This table reports calculated maximum gap near the Fermi level and defect formation energy for 7 magnesium vacancies. The calculations were made with r2SCAN in VASP.

| crystal | crystal structure | defect | max. gap near the Fermi level (eV) | defect formation energy (eV) |
|---|---|---|---|---|
| MgO | rock salt | Mg vacancy, cell of 53 atoms | 5.643 | 9.22 |
| MgS | P3m1 | Mg vacancy (site 3 of 8), cell of 63 atoms | 2.967 | 6.32 |
| MgMnO3 | R-3 | Mg vacancy, cell of 39 atoms | 2.112 | 8.67 |
| MgIn2O4 | spinel | Mg vacancy, cell of 27 atoms | 1.992 | 9.58 |
| MgZn2Te3 | Cm | Mg vacancy (site 1 of 2), cell of 35 atoms | 1.750 | 3.81 |
| NaMgAs | P4/nmm | Mg vacancy, cell of 47 atoms | 1.686 | 3.45 |
| Mg3Sb2 | P-3m1 | Mg vacancy (6-fold site), cell of 44 atoms | 0.508 | 1.34 |

The table shows a general trend of higher defect formation energies in crystals with larger maximum gaps near the Fermi level. The tendency does not hold for the Mg vacancy in MgS and the Mg vacancy in MgIn2O4. The maximum gap near the Fermi level is 2.967 eV for the Mg vacancy in MgS and 1.992 eV for the Mg vacancy in MgIn2O4, so it is larger for the Mg vacancy in MgS, whereas the defect formation energy of the Mg vacancy in MgS (6.32 eV) is lower than that of the Mg vacancy in MgIn2O4 (9.58 eV). Crystals that contain oxygen, of which there are 3, average 3.249 eV in maximum gap near the Fermi level, while the others average 1.728 eV. The Mg vacancy in MgO has the largest maximum gap near the Fermi level in the table, at 5.643 eV, while the Mg vacancy in Mg3Sb2 has the smallest, at 0.508 eV.

Each defect is neutral, and its energy is stated for atoms exchanged with the pure elements.